Calculated values of densities follow for 10 crystals of space group P6/mmm. Method: BLYP. Program: the unnamed code. Mean atomic mass comes from the chemical formula, not from the calculations. Measured volumes are usually slightly smaller than those from BLYP. The calculated densities are then slightly too low.

```
crystal  density (g/cm³)  mean atomic mass (u)
As                 5.859                 74.92
Mg                 1.685                 24.30
Sn                 6.357                118.71
Sc                 2.999                 44.96
Cu                 8.153                 63.55
Ti                 4.532                 47.87
Fe                 8.544                 55.84
K                  0.848                 39.10
Ba                 3.396                137.33
Ca                 1.543                 40.08
```

Sorting by mean atomic mass roughly sorts by density too. A higher mean atomic mass mostly means a higher density. The trend fails for Ba and Fe. Of the two, Ba has the higher mean atomic mass, at 137.33 u against 55.84 u. Yet its density of 3.396 g/cm³ is lower than the 8.544 g/cm³ of Fe. More room per atom explains the result. The volume per atom is 67.2 Å³ for Ba and 10.9 Å³ for Fe. With density equal to mean atomic mass over volume per atom, Ba ends up less dense than Fe despite its heavier atoms. The density of Fe is the highest in the set (8.544 g/cm³). The density of K is the lowest (0.848 g/cm³).